**Band gap and bulk modulus for a set of crystals that contain selenium**

The table below lists the calculated band gap and bulk modulus of 8 crystals that contain selenium, obtained with PBEsol in VASP 6.6.1.

```json
[
  {"crystal": "TaSe4", "structure": "P4/mcc", "band gap (eV)": 0.000, "bulk modulus (GPa)": 55.25},
  {"crystal": "Na2Zn2SiSe", "structure": "P4mm", "band gap (eV)": 0.228, "bulk modulus (GPa)": 39.06},
  {"crystal": "AlTlSe2", "structure": "I4/mcm", "band gap (eV)": 0.348, "bulk modulus (GPa)": 33.54},
  {"crystal": "ZrSe", "structure": "NiAs type", "band gap (eV)": 0.000, "bulk modulus (GPa)": 130.69},
  {"crystal": "SrCa2Se3", "structure": "P-3m1", "band gap (eV)": 1.896, "bulk modulus (GPa)": 49.63},
  {"crystal": "LaYSe2", "structure": "P4/mmm", "band gap (eV)": 0.000, "bulk modulus (GPa)": 81.64},
  {"crystal": "AlGa3Se6", "structure": "R3", "band gap (eV)": 0.000, "bulk modulus (GPa)": 75.42},
  {"crystal": "BaCu2Se2", "structure": "I4/mmm", "band gap (eV)": 0.267, "bulk modulus (GPa)": 65.48}
]
```

If the rows are compared pairwise, the one with the higher bulk modulus usually has the smaller band gap. Compare SrCa2Se3 with Na2Zn2SiSe. With 49.63 GPa against 39.06 GPa, SrCa2Se3 has the higher bulk modulus, and still its band gap is larger: 1.896 eV against 0.228 eV.